# Crystals of space group Pm that contain antimony compared by density, lattice parameter a and band gap

Each row of the table is one of 13 crystals of space group Pm that contain antimony, and the columns give the density, lattice parameter a and band gap. These values were obtained by calculation with PBE+D3(BJ) in the unnamed code.

| crystal | density (g/cm³) | a (Å) | band gap (eV) |
|---|---|---|---|
| Bi2Sb2Te5S | 7.02 | 7.392 | 0.3 |
| In3SbTe3Se3 | 6.48 | 7.119 | 0.0 |
| Sc3SbTe3Se3 | 5.40 | 6.958 | 0.7 |
| Bi3SbTe6 | 7.57 | 7.552 | 0.2 |
| Bi3SbTe3Se3 | 7.49 | 7.348 | 0.3 |
| Sb4Te2Se3S | 6.10 | 7.082 | 0.3 |
| BiSb3Te3Se3 | 6.77 | 7.226 | 0.2 |
| Al3B5Sb8 | 5.43 | 6.818 | 0.0 |
| ScBiSb2Te6 | 6.67 | 7.398 | 0.5 |
| InBi2SbTe4S2 | 6.93 | 7.290 | 0.4 |
| SbAs3Te3Se3 | 6.21 | 6.941 | 0.0 |
| SbAs7 | 6.10 | 6.676 | 0.0 |
| Sb2Br3Cl3 | 3.69 | 6.590 | 2.9 |

- Of all the crystals listed, Bi3SbTe6 has the highest density and Sb2Br3Cl3 the lowest density, with 7.57 g/cm³ and 3.69 g/cm³.
- In this table, density and lattice parameter a tend to move in the same direction, with a higher density in most cases pairing with a larger lattice parameter a.
- Not every pair follows this rule. SbAs7 has a higher density than Sc3SbTe3Se3 (6.10 g/cm³ against 5.40 g/cm³), yet its lattice parameter a is smaller: 6.676 Å against 6.958 Å.
- A mean density of 6.66 g/cm³ for the 10 crystals that contain tellurium stands against 5.07 g/cm³ for all the others.